Density, minimum direct gap and lattice parameter c for crystals of space group I-4m2 that contain phosphorus

Here we look at 7 crystals of space group I-4m2 that contain phosphorus. Their density, minimum direct gap and lattice parameter c were calculated with PBEsol+D3(BJ), using GPAW 26.7.0, and are collected in the table.

| crystal | density (g/cm³) | minimum direct gap (eV) | c (Å) |
|---|---|---|---|
| AlGa2As2P | 4.449 | 1.4 | 16.706 |
| Al2InAs2P | 4.204 | 1.3 | 17.024 |
| Al2InAsP2 | 3.803 | 1.7 | 16.860 |
| Al2GaAsP2 | 3.463 | 1.6 | 16.489 |
| Al2BAsP2 | 3.174 | 0.6 | 16.171 |
| Al2GaP3 | 2.985 | 1.7 | 16.287 |
| Al3AsP2 | 2.899 | 1.7 | 16.472 |

- As a rule, the density and the lattice parameter c rise together here, although the rule need not hold for every pair.
- A case that runs against it is Al2BAsP2, whose density of 3.174 g/cm³ exceeds the 2.899 g/cm³ of Al3AsP2, while its lattice parameter c of 16.171 Å is smaller than the value for Al3AsP2, 16.472 Å.
- Looking down the lattice parameter c column, the largest value belongs to Al2InAs2P (17.024 Å) and the smallest to Al2BAsP2 (16.171 Å).